Computed formation energy, density and volume per atom for crystals that contain indium

For 8 crystals that contain indium, the formation energy, density and volume per atom come from calculations with r2SCAN+D3(BJ) in the unnamed code. The table collects them.

| crystal | structure | formation energy (eV/atom) | density (g/cm³) | volume per atom (Å³) |
|---|---|---|---|---|
| InN | wurtzite | -0.14 | 6.924 | 15.4 |
| In3BSb2N2 | Pm | -0.05 | 6.312 | 20.6 |
| InAs | zinc blende | -0.37 | 5.608 | 28.1 |
| InBi | zinc blende | -0.05 | 7.091 | 37.9 |
| InSb | zinc blende | -0.21 | 5.666 | 34.7 |
| Ga7In | I4/mmm | 0.14 | 6.724 | 18.6 |
| InP | zinc blende | -0.36 | 4.762 | 25.4 |
| Ga3In5 | Fmmm | 0.09 | 7.140 | 22.8 |

Crystals with a higher density mostly have a higher formation energy as well. An exception to the trend: InBi has a higher density than Ga7In (7.091 g/cm³ against 6.724 g/cm³), but a lower formation energy (-0.05 eV/atom against 0.14 eV/atom). Of all crystals in the table, Ga7In has the highest formation energy and InAs the lowest.